### Calculated minimum direct gap, mean nearest-neighbour distance and ionisation energy of films with (11-20) faces

Calculations with LDA in SIESTA 5.4.2 gave the minimum direct gap, mean nearest-neighbour distance and ionisation energy shown here. The table contains 18 films with (11-20) faces.

```
crystal,crystal structure,film,minimum direct gap (eV),mean nearest-neighbour distance (Å),ionisation energy (eV)
SrCdF4(11-20),R-3m,4.0 Å,4.654,2.247,7.23
NaBiF4(11-20),R-3m,4.0 Å,4.287,2.208,6.88
NaTlF2(11-20),R-3m,3.5 Å,4.178,2.210,6.08
ZnSe(11-20),wurtzite,6.0 Å,2.579,2.396,6.06
MgCdTeS(11-20),R3m,6.5 Å,1.993,2.503,5.75
ScInN2(11-20),P3m1,3.5 Å,1.793,2.011,4.59
CdHgSeS(11-20),R3m,4.2 Å,1.749,2.488,5.86
AlP(11-20),wurtzite,5.8 Å,1.442,2.329,5.74
AlGa2As3(11-20),–,"8 Å, As at the surface",1.432,2.434,5.25
InSb(11-20),wurtzite,4.6 Å,1.336,2.765,5.09
GaInSb2(11-20),P3m1,8.9 Å,1.178,2.670,4.85
CaZn2Sb2(11-20),P-3m1,8.8 Å,0.884,2.726,4.04
GeSnTeSe(11-20),R3m,8.3 Å,0.763,2.700,4.84
NaSnP(11-20),P6_3mc,3.8 Å,0.757,2.582,3.76
GeTe(11-20),–,"13 Å, Ge at the surface",0.717,2.786,5.06
Ba2PCl(11-20),R-3m,6.8 Å,0.502,3.053,2.55
ZnSnN2(11-20),R3m,6.8 Å,0.250,1.964,5.38
Zr2AuIrSn2(11-20),R3m,4.5 Å,0.226,2.616,4.16
```

The largest minimum direct gap in the table belongs to SrCdF4(11-20), at 4.654 eV. The smallest belongs to Zr2AuIrSn2(11-20), at 0.226 eV. Crystals with a larger minimum direct gap mostly have a higher ionisation energy as well. This is a tendency, and exceptions occur. ScInN2(11-20) and ZnSnN2(11-20) go against this tendency. ScInN2(11-20) has the larger minimum direct gap of the two (1.793 eV against 0.250 eV). Yet its ionisation energy is lower (4.59 eV against 5.38 eV).